# Shear modulus, longitudinal speed of sound and transverse speed of sound of crystals of four elements

Tblite was used with GFN1-xTB for all entries. The table holds shear modulus, longitudinal speed of sound and transverse speed of sound. It covers 8 crystals of four elements.

\begin{tabular}{lrrrr}
\hline
crystal & structure & shear modulus (GPa) & longitudinal speed of sound (km/s) & transverse speed of sound (km/s) \\
\hline
In6SbAs3P2 & Cm & 15.77 & 3.8 & 1.7 \\
Al2Ga4SbAs5 & P3m1 & 19.21 & 4.2 & 2.0 \\
AlIn3P3N & P3m1 & 23.71 & 4.8 & 2.3 \\
Al3Ga4As6P & I-4m2 & 30.59 & 4.8 & 2.6 \\
Al5GaAs5P & Cm & 29.95 & 5.2 & 2.8 \\
AlGa2AsP2 & C222\_1 & 34.41 & 5.4 & 3.0 \\
HfTi5C2N2 & C2 & 69.21 & 6.5 & 3.2 \\
Al6GaBP8 & P1 & 38.93 & 7.1 & 3.9 \\
\hline
\end{tabular}

HfTi5C2N2 has the highest shear modulus in the table, at 69.21 GPa. In6SbAs3P2 has the lowest, at 15.77 GPa. A higher transverse speed of sound mostly goes with a higher shear modulus. The link is not strict. An exception is Al5GaAs5P compared with Al3Ga4As6P. Its transverse speed of sound is higher: 2.8 km/s versus 2.6 km/s. Its shear modulus is lower: 29.95 GPa versus 30.59 GPa. Averages help here. The 5 crystals that contain arsenic reach a mean shear modulus of 25.99 GPa. The rest give a mean of 43.95 GPa.